Calculations with LDA in FLEUR MaX-R8.1 were carried out for 15 crystals that contain zirconium, and the resulting densities of states near the Fermi level are collected in the table. Structural relaxation was done separately with r2SCAN, and the relaxed structures were used as input. The column with the mean atomic mass is derived from the formula, not from the calculated results.

| crystal | mean atomic mass (u) | DOS within 0.2 eV of the Fermi level (states/eV per atom) |
|---|---|---|
| Zr3Al (P6_3/mmc) | 75.2 | 0.88 |
| ZrTiInC (P-6m2) | 66.5 | 0.31 |
| ZrNb3Mo2C3 (P3m1) | 66.4 | 0.50 |
| Zr2C (CdI2 type) | 64.8 | 0.73 |
| ZrNb2WN4 (P3m1) | 64.6 | 0.41 |
| ZrMoCN (R3m) | 53.3 | 0.38 |
| ZrNb2CN2 (Imm2) | 52.8 | 0.33 |
| ZrMoC2 (P4/mmm) | 52.8 | 0.43 |
| ZrN (rock salt) | 52.6 | 0.34 |
| Zr5CN4 (C2/m) | 52.4 | 0.31 |
| ZrTi2N (Cmmm) | 50.2 | 0.46 |
| Zr2TiVSi4 (Pmm2) | 49.2 | 0.54 |
| ZrTiSi2 (Pmc2_1) | 48.8 | 0.31 |
| ZrNbO4 (R-3m) | 41.4 | 1.03 |
| ZrTi2N3 (P-3m1) | 38.2 | 0.37 |

No consistent tendency linking mean atomic mass to density of states near the Fermi level can be made out from these data.

These results say nothing about whether all the crystals can be produced. Some of them are purely hypothetical.